The values in the table were not taken from experiment but calculated with PBEsol in GPAW 26.7.0: they gave the distance to the site's neighbours, change in volume per atom and density of states near the Fermi level of 9 point defects in crystals that contain barium.

| crystal | crystal structure | defect | mean distance to neighbours (Å) | change in volume (%) | DOS within 0.4 eV of the Fermi level (states/eV per atom) |
|---|---|---|---|---|---|
| BaSrNb2O6 | P4/mmm | 16.7% N | 1.9990 | 0.153 | 0.187 |
| BaAl4 | I4/mmm | 5% Si | 2.6240 | −0.541 | 0.295 |
| Ba3SrSi8 | C2/m | In-doped, cell of 36 atoms | 2.5651 | 1.569 | 0.352 |
| BaNi2P4 | I4/mmm | Ca-doped, cell of 28 atoms | 3.4693 | −1.363 | 0.356 |
| BaGa6Ir | P4/mmm | K-doped, cell of 32 atoms | 3.4372 | −0.289 | 0.390 |
| Ba3Al2Si2 | Immm | 25% Ge | 2.5734 | 0.474 | 0.526 |
| BaAlSi | P-6m2 | 25% Ga | 2.5134 | 2.086 | 0.547 |
| BaIn2AgIr | I4mm | Zn-doped, cell of 25 atoms | 2.8342 | −0.403 | 0.607 |
| BaFe2As2 | I4/mmm | La-doped, cell of 25 atoms | 3.6022 | −2.447 | 0.852 |

Crystals with a larger distance to the site's neighbours mostly had a smaller change in volume per atom, though the tendency was not strict. For In-doped Ba3SrSi8 compared with BaSrNb2O6 with 16.7% N, the tendency was reversed. The distance to the site's neighbours was 2.5651 Å against 1.9990 Å, while the change in volume per atom was 1.569 % against 0.153 %, so In-doped Ba3SrSi8 had the larger distance to the site's neighbours and still the larger change in volume per atom.

Likewise, K-doped BaGa6Ir did not follow the pattern. Its distance to the site's neighbours was 3.4372 Å, larger than the 2.6240 Å of BaAl4 with 5% Si, while its change in volume per atom was −0.289 % and thus larger than the −0.541 % found for BaAl4 with 5% Si. Reading down the column, we found the largest distance to the site's neighbours for La-doped BaFe2As2 (3.6022 Å) and the smallest distance to the site's neighbours for BaSrNb2O6 with 16.7% N (1.9990 Å).